Calculations with r2SCAN+rVV10, run in the unnamed code, provide the minimum direct gap, ionisation energy and layer spacing of the 10 sheets that contain selenium listed below.

| crystal | form | minimum direct gap (eV) | ionisation energy (eV) | layer spacing (Å) |
|---|---|---|---|---|
| PbSeO3 | 2 layers | 3.8 | 6.0 | 4.22 |
| Ag2WSe4 | 2 layers | 1.5 | 5.4 | 5.22 |
| HfSe2 | 4 layers | 1.7 | 5.9 | 6.21 |
| MoSe2 | 4 layers | 1.5 | 5.3 | 6.57 |
| WMoSe4 | 2 layers | 1.5 | 5.3 | 6.58 |
| AgBiP2Se6 | 2 layers | 1.9 | 5.7 | 6.75 |
| In2Se3 | 2 layers | 1.2 | 5.7 | 7.09 |
| Ga3SeS2 | 2 layers | 2.3 | 6.0 | 7.86 |
| InSe | turned 180°, Se over In | 1.6 | 5.9 | 8.48 |
| Sn3Se3S | 2 layers | 0.4 | 4.9 | 8.81 |

As a rule, those crystals whose ionisation energy is higher also have a minimum direct gap that is larger. Not every crystal fits. In2Se3 has a higher ionisation energy than MoSe2 (5.7 eV against 5.3 eV), but a smaller minimum direct gap (1.2 eV against 1.5 eV). Similarly, whereas InSe has a higher ionisation energy than AgBiP2Se6 (5.9 eV and 5.7 eV respectively), the minimum direct gap of InSe is smaller than that of AgBiP2Se6, with values of 1.6 eV and 1.9 eV.